**Table of elastic constant C12, estimated Vickers hardness, maximum zone-centre phonon frequency without LO shift and transverse speed of sound: crystals of space group P3m1**

The table lists 18 crystals of space group P3m1 with their elastic constant C12, estimated Vickers hardness, maximum zone-centre phonon frequency without LO shift and transverse speed of sound, all calculated with PET-MAD-S 1.6 in UPET.

```
crystal,C12 (GPa),estimated Vickers hardness (GPa),"max. phonon at Γ, no LO shift (cm⁻¹)",transverse speed of sound (km/s)
Al6PN5,103.6,14,828.5,5.401
GaBSbP,51.8,9,673.6,3.451
GaInN2,111.8,11,659.9,3.354
Ge3C,49.4,9,619.7,3.255
InBSbAs,34.7,6,596.9,2.600
AlGaIn4P6,50.9,5,441.9,2.857
Al3AsP2,45.6,7,440.3,3.980
Si4Ge5Sn3,42.1,5,435.6,2.767
Al3In3Sb4P2,34.3,4,419.5,2.344
Al4Sb2AsP,41.2,5,417.5,3.000
AlGaSbP,38.7,5,412.7,2.840
Ga5InP6,45.2,7,389.8,3.263
Ga3In3AsP5,43.6,6,376.0,2.840
SiGe3Sn2,37.3,5,366.8,2.446
Ga6Sb3AsP2,34.5,6,355.1,2.679
AlGa2Sb2P,32.8,5,349.4,2.635
Al3Ga3Sb5As,36.5,5,337.6,2.539
GaInSb2,29.9,4,204.8,2.105
```

Of the crystals in the table, Al6PN5 has the highest transverse speed of sound, 5.401 km/s, and GaInSb2 the lowest, 2.105 km/s. In most cases a crystal whose transverse speed of sound is higher than another's also has an elastic constant C12 that is higher. One case against the tendency: Ga5InP6 has a transverse speed of sound of 3.263 km/s and AlGaIn4P6 one of 2.857 km/s, but the elastic constant C12 of Ga5InP6 (45.2 GPa) is lower than that of AlGaIn4P6 (50.9 GPa). Taking only the 9 crystals that contain antimony, the mean transverse speed of sound comes to 2.688 km/s, against 3.351 km/s for the remaining ones.